**Ionisation energy and band gap in films that contain silicon**

For 8 films that contain silicon, the ionisation energy and band gap were calculated with PBEsol+D3 using SIESTA, and the results are collected in the following table. The crystal structures were relaxed beforehand with a different method, PBEsol.

```
crystal	crystal structure	film	ionisation energy (eV)	band gap (eV)
Be3Si3AsP5(11-20)	–	11 Å, As at the surface	5.12	0.165
Be3Si3SbP5(11-20)	–	11 Å, Sb at the surface	4.85	0.210
Si3N4(0001)	P6_3/m	4.4 Å	5.83	1.172
SiC(110)	zinc blende	7.7 Å, H-capped	5.14	1.944
MgSiN2(100)	Pna2_1	13.2 Å	4.68	2.314
SiGeO4(001)	P2_1/c	7.0 Å	7.07	2.835
Si2GeN4(001)	P2_1/m	13.6 Å	7.15	3.096
SiO2(0001)	P3_221	12.7 Å	8.45	3.852
```

In general, the band gap is larger where the ionisation energy is higher, with some exceptions. Not every pair follows this rule. With 5.12 eV against 4.68 eV, Be3Si3AsP5(11-20) has a higher ionisation energy than MgSiN2(100), but its band gap is smaller: 0.165 eV compared with 2.314 eV. Among the crystals in the table, SiO2(0001) has the highest ionisation energy, at 8.45 eV, and MgSiN2(100) the lowest, at 4.68 eV. A similar ionisation energy does not guarantee a similar band gap. For Be3Si3AsP5(11-20) the two values are 5.12 eV and 0.165 eV, and for SiC(110) they are 5.14 eV and 1.944 eV.